For 20 crystals that contain potassium, the band gap and density were computed with LAK. The program used was VASP. The table summarises the results.

\begin{tabular}{lrr}
\hline
crystal & band gap (eV) & density (g/cm³) \\
\hline
KMnBi (P4/nmm) & 0.7 & 5.08 \\
K4CdSb2 (R-3m) & 1.1 & 2.64 \\
KYSn2O6 (Amm2) & 2.5 & 5.74 \\
K2PtBr4 (P4/mmm) & 1.7 & 4.19 \\
KLaZrTiO6 (F-43m) & 2.9 & 5.17 \\
KSb2 (cubic Laves) & 0.0 & 4.62 \\
K2WSnO6 (Fm-3m) & 3.3 & 6.18 \\
KBr (rock salt) & 5.1 & 2.81 \\
KTaO3 (Fd-3m) & 3.5 & 5.91 \\
KScHf2O6 (Amm2) & 4.0 & 6.42 \\
KGeAsCl2 (P-6m2) & 0.0 & 2.92 \\
KBiO3 (cubic perovskite) & 0.0 & 6.47 \\
RbK2BiCl6 (Fm-3m) & 4.3 & 2.56 \\
K2GeSnO4 (C2) & 3.0 & 3.99 \\
KO2 (I4/mmm) & 0.0 & 2.46 \\
KAs2 (cubic Laves) & 0.0 & 4.26 \\
KTaS3 (cubic perovskite) & 0.0 & 4.54 \\
KO (P-62m) & 2.6 & 2.56 \\
RbK2AuO (P4/mmm) & 0.4 & 4.08 \\
KScNb2O6 (I-42m) & 0.0 & 4.88 \\
\hline
\end{tabular}

Among these crystals, the density is highest for KBiO3 and lowest for KO2, with values of 6.47 g/cm³ and 2.46 g/cm³ respectively. We find no clear connection between density and band gap among these crystals. For KMnBi the density is 5.08 g/cm³ and for KLaZrTiO6 it is 5.17 g/cm³, almost the same value. The band gap, on the other hand, is 0.7 eV for KMnBi and 2.9 eV for KLaZrTiO6. It should be kept in mind that such calculations cannot show whether every one of these crystals can be made, and some of them exist only on paper.